**Calculated shear modulus, maximum zone-centre phonon frequency without LO shift, density and Debye temperature for crystals of space group Cmmm**

The table lists the shear modulus, maximum zone-centre phonon frequency without LO shift, density and Debye temperature of 12 crystals of space group Cmmm, calculated with EAM in LAMMPS 22 Jul 2025.

```
crystal	shear modulus (GPa)	max. phonon at Γ, no LO shift (cm⁻¹)	density (g/cm³)	elastic Debye temperature (K)
CoNi2Cu	76	315.13	8.91	434
FeCoNi2	65	312.86	8.68	410
Fe7Ni	73	312.70	7.97	443
Fe2CoNi	46	297.24	8.38	350
Al7Ag	26	296.97	3.70	350
Fe2CoCu	41	284.76	8.32	329
TaWMo4	117	269.50	12.94	397
WMo	140	266.91	14.66	409
TiPt2	43	260.19	15.48	224
TaW4Mo3	130	255.66	15.59	380
TaW5	139	225.69	18.87	355
Ta5Mo	74	193.92	15.78	278
```

With 18.87 g/cm³, TaW5 shows the highest density of the crystals listed, whereas Al7Ag shows the lowest density, 3.70 g/cm³. In most cases, the density is lower where the maximum zone-centre phonon frequency without LO shift is higher. The tendency does not hold for CoNi2Cu relative to Al7Ag: with 315.13 cm⁻¹ against 296.97 cm⁻¹, CoNi2Cu has the higher maximum zone-centre phonon frequency without LO shift, but its density of 8.91 g/cm³ is higher than that of Al7Ag, 3.70 g/cm³. The 4 crystals that contain tantalum have a mean density of 15.79 g/cm³, the others one of 9.51 g/cm³.